## Calculated minimum optical phonon frequency, density and formation energy for crystals of three elements

For each of 14 crystals of three elements, the table gives the minimum optical phonon frequency, density and formation energy as calculated with PET-OMat-S in UPET 0.3.1.

| crystal | structure | min. optical phonon at Γ (cm⁻¹) | density (g/cm³) | formation energy (eV/atom) |
|---|---|---|---|---|
| NbVC | P3m1 | 183.9 | 6.8 | -0.45 |
| Al5Sb3As2 | R3m | 39.2 | 3.9 | -0.25 |
| VMoN2 | R-3m | 98.2 | 7.7 | -0.60 |
| MnReS4 | P2/m | 154.6 | 6.7 | -0.39 |
| InCuTe2 | I-42d | 46.5 | 5.8 | -0.28 |
| Au2SiS3 | Cc | 20.4 | 5.2 | -0.35 |
| CdNi4Ge | P-6m2 | -67.2 | 9.0 | -0.01 |
| Sc7GaN8 | P2/m | 75.5 | 4.5 | -1.71 |
| ZnBe6Ni | R-3m | 103.9 | 4.1 | -0.09 |
| ScIn5N6 | P31m | 94.7 | 6.1 | -0.25 |
| SrAlSi | P-6m2 | 113.4 | 3.2 | -0.39 |
| Al3GaPd2 | Fmm2 | 68.1 | 6.1 | -0.50 |
| PdPt5Si3 | C2 | 79.3 | 13.7 | -0.71 |
| Al5Cu3Ag2 | C2/m | 58.6 | 5.8 | -0.12 |

In this table, the formation energy and the density show no clear relation. At the top of the density range is PdPt5Si3 with 13.7 g/cm³, and at the bottom is SrAlSi with 3.2 g/cm³.

The phonon frequencies follow the usual convention: an imaginary frequency is written as a negative value, and any such value shows that this form of the structure is not stable.